### Calculated volume per atom, Fermi velocity and density of crystals of two elements

The table below lists the volume per atom, Fermi velocity and density of 9 crystals of two elements, and every value in it was calculated with SCAN+rVV10 in VASP.

| crystal | structure | volume per atom (Å³) | mean Fermi velocity (×10⁵ m/s) | density (g/cm³) |
|---|---|---|---|---|
| CuO | P4_2/mmc | 10.7 | 3.00 | 6.2 |
| FeO | rock salt | 9.6 | 3.32 | 6.2 |
| Pt3Ru | P4/mmm | 14.3 | 4.19 | 19.9 |
| MnPt3 | Cu3Au type | 14.4 | 4.87 | 18.5 |
| PtRu | P4/mmm | 13.9 | 5.47 | 17.7 |
| Ta3Mo | Fm-3m | 16.9 | 6.39 | 15.7 |
| GeSe | CsCl type | 20.2 | 7.92 | 6.2 |
| CoSi2 | fluorite | 12.4 | 7.92 | 5.1 |
| Al2Pt | antifluorite | 16.7 | 10.35 | 8.2 |

If we sort the table by Fermi velocity, Al2Pt comes out on top with 10.35 ×10⁵ m/s, and CuO sits at the bottom with 3.00 ×10⁵ m/s. As a rule of thumb for this table, a larger volume per atom mostly comes with a higher Fermi velocity, even if not every pair of crystals follows it. An exception can be found in MnPt3 and CoSi2. With 14.4 Å³, MnPt3 has a larger volume per atom than CoSi2 with 12.4 Å³, yet its Fermi velocity (4.87 ×10⁵ m/s) is lower than the Fermi velocity of CoSi2 (7.92 ×10⁵ m/s). Ta3Mo and Al2Pt are close in volume per atom, at 16.9 Å³ and 16.7 Å³, but they differ clearly in Fermi velocity, which is 6.39 ×10⁵ m/s for Ta3Mo and 10.35 ×10⁵ m/s for Al2Pt.